For 10 crystals of space group P2_1/c, the formation energy, band gap and mean nearest-neighbour distance were calculated with PBEsol, using Quantum ESPRESSO. The results are given in the following table.

| crystal | formation energy (eV/atom) | band gap (eV) | mean nearest-neighbour distance (Å) |
|---|---|---|---|
| La2MgTiO6 | −3.37 | 3.266 | 2.053 |
| BaLa2HfO6 | −3.35 | 3.665 | 2.185 |
| NbAlO4 | −2.68 | 1.686 | 1.919 |
| Ca2TaBiO6 | −2.53 | 0.152 | 2.094 |
| LiScN2F2 | −1.94 | 0.000 | 1.788 |
| TaRuO4 | −1.88 | 0.000 | 2.012 |
| K2SnCl6 | −1.54 | 2.842 | 2.607 |
| MnRhS4 | −0.71 | 0.000 | 2.232 |
| MnIrS4 | −0.67 | 0.000 | 2.233 |
| Ag3O4 | −0.08 | 0.000 | 2.034 |

The band gap and the formation energy tended to move in opposite directions: where the band gap was larger, the formation energy was usually lower. This did not hold for K2SnCl6 and Ca2TaBiO6. The band gap of K2SnCl6, 2.842 eV, exceeded that of Ca2TaBiO6, 0.152 eV, but the formation energy of K2SnCl6 was higher, at −1.54 eV/atom against −2.53 eV/atom.